## Density, basal-plane Drude plasma energy and product of resistivity and mean free path for a set of crystals of space group P-6m2

Calculations with r2SCAN in the unnamed code were carried out for 14 crystals of space group P-6m2, and the resulting density, basal-plane Drude plasma energy and product of resistivity and mean free path are tabulated below.

| crystal | density (g/cm³) | basal-plane Drude plasma energy (eV) | resistivity × mean free path (×10⁻¹⁶ Ω m²) |
|---|---|---|---|
| Mo2P3 | 6.07 | 3.281 | 33.95 |
| Sr2NiCuSb2 | 5.82 | 3.843 | 27.89 |
| Sr2NiCuP2 | 4.91 | 4.152 | 26.82 |
| TaNbGe2 | 7.95 | 3.936 | 11.40 |
| NbRuGe | 9.61 | 4.795 | 10.34 |
| TiAl | 3.74 | 4.887 | 10.03 |
| TiNbCu2 | 7.58 | 4.621 | 9.69 |
| AgAu2Sn | 11.86 | 7.208 | 9.67 |
| In2AuSn | 9.17 | 8.172 | 9.28 |
| Ag3Ir | 13.19 | 7.793 | 8.76 |
| Cu2AgSn | 8.28 | 8.236 | 7.97 |
| Cu3Pt | 12.58 | 8.039 | 7.94 |
| VWN2 | 11.60 | 5.285 | 7.90 |
| CuRu5 | 11.82 | 7.521 | 6.09 |

Crystals with a higher basal-plane Drude plasma energy are generally found to have a smaller product of resistivity and mean free path, although the trend is not followed in every case. Exceptions do occur. For In2AuSn, a basal-plane Drude plasma energy of 8.172 eV is found together with a product of resistivity and mean free path of 9.28 ×10⁻¹⁶ Ω m², and for VWN2, a basal-plane Drude plasma energy of 5.285 eV together with a product of resistivity and mean free path of 7.90 ×10⁻¹⁶ Ω m². Thus In2AuSn has the higher basal-plane Drude plasma energy, but its product of resistivity and mean free path is larger. Another case of this kind is found when Cu2AgSn is compared with CuRu5. The higher basal-plane Drude plasma energy belongs to Cu2AgSn (8.236 eV versus 7.521 eV), but a product of resistivity and mean free path of 7.97 ×10⁻¹⁶ Ω m² is obtained for it, which is larger than the 6.09 ×10⁻¹⁶ Ω m² of CuRu5. The highest basal-plane Drude plasma energy in the table is found for Cu2AgSn, at 8.236 eV, and the lowest basal-plane Drude plasma energy for Mo2P3, at 3.281 eV.